**Calculated density of states near the Fermi level and formation energy for a set of crystals that contain niobium**

SIESTA calculations with PBE give the density of states near the Fermi level and formation energy of the 10 crystals that contain niobium listed here.

| crystal | structure | DOS within 0.2 eV of the Fermi level (states/eV per atom) | formation energy (eV/atom) |
|---|---|---|---|
| HfTa2NbN4 | Cmmm | 0.4 | -1.3056 |
| Ta3Nb3Ge2 | R32 | 1.2 | -0.2042 |
| NbAl2Ir | P4/mmm | 0.6 | -0.5410 |
| TaNb4C2N3 | P-6m2 | 0.4 | -0.9479 |
| TiNb2N3 | Immm | 0.4 | -1.4585 |
| NbWMo | Cmcm | 0.5 | -0.0681 |
| TaNbMo2 | P2/m | 0.7 | -0.0915 |
| HfTaNbN3 | I4mm | 0.3 | -1.3996 |
| Nb3Ir | Pm-3n | 0.7 | -0.4341 |
| Ta2Nb3CN4 | P3m1 | 0.3 | -1.1619 |

Extremes of formation energy: NbWMo at -0.0681 eV/atom and TiNb2N3 at -1.4585 eV/atom. Where the formation energy is higher, the density of states near the Fermi level is usually higher too.

Compared with Nb3Ir, NbWMo has a higher formation energy, -0.0681 eV/atom against -0.4341 eV/atom, but a lower density of states near the Fermi level, 0.5 states/eV per atom against 0.7 states/eV per atom. Crystals that contain nitrogen (5 in total) average -1.2547 eV/atom in formation energy, the others -0.2678 eV/atom.